Computed density, effective hole mass and volume per atom of selected crystals of space group I-4m2 that contain sulfur

The table below lists the density, effective hole mass and volume per atom of 6 crystals of space group I-4m2 that contain sulfur, as calculated with PBE+D4 in CP2K. Calculations of this kind do not establish whether all of these crystals can be made, and some of them exist only on paper.

| crystal | density (g/cm³) | hole mass (mₑ) | volume per atom (Å³) |
|---|---|---|---|
| MgZn2S3 | 3.4 | 0.4 | 20.598 |
| MgZn2Se2S | 4.2 | 0.3 | 22.891 |
| Zn2CdSe2S | 5.1 | 0.2 | 23.553 |
| Zn8Te4SeS3 | 5.2 | 0.2 | 24.302 |
| Zn8Te4Se3S | 5.4 | 0.2 | 25.231 |
| Zn2HgSe2S | 6.1 | 0.1 | 23.800 |

Of all entries, the effective hole mass is largest for MgZn2S3 and smallest for Zn2HgSe2S, the values being 0.4 mₑ and 0.1 mₑ respectively. Taken as a whole, the data suggest that a larger effective hole mass is usually accompanied by a lower density.